## Calculated values of ionisation energy, band gap and electron affinity for films that contain oxygen

The table lists the ionisation energy, band gap and electron affinity of 7 films that contain oxygen, calculated with PBEsol+D3(BJ) in VASP. The calculations used structures relaxed beforehand with PBEsol.

```
crystal	crystal structure	film	ionisation energy (eV)	band gap (eV)	electron affinity (eV)
SiO2(110)	C222_1	4.4 Å	8.4	5.455	2.949
SnO2(0001)	P3_121	12.5 Å	7.3	1.511	5.790
Ga2O3(100)	C2/m	17.9 Å	7.1	2.182	4.891
Ba2SnPbO6(100)	–	9 Å, O at the surface	5.9	0.480	5.455
Cu2O(111)	Pn-3m	7.3 Å	4.9	0.602	4.287
InCu3O2(0001)	R-3m	13.0 Å	4.3	0.279	4.036
Mg3Zn2O5(001)	Immm	22.5 Å	4.3	1.353	2.949
```

A larger band gap tended to go with a higher ionisation energy. Against this, Mg3Zn2O5(001) had a larger band gap than Ba2SnPbO6(100) (1.353 eV and 0.480 eV), while its ionisation energy was lower (4.3 eV and 5.9 eV).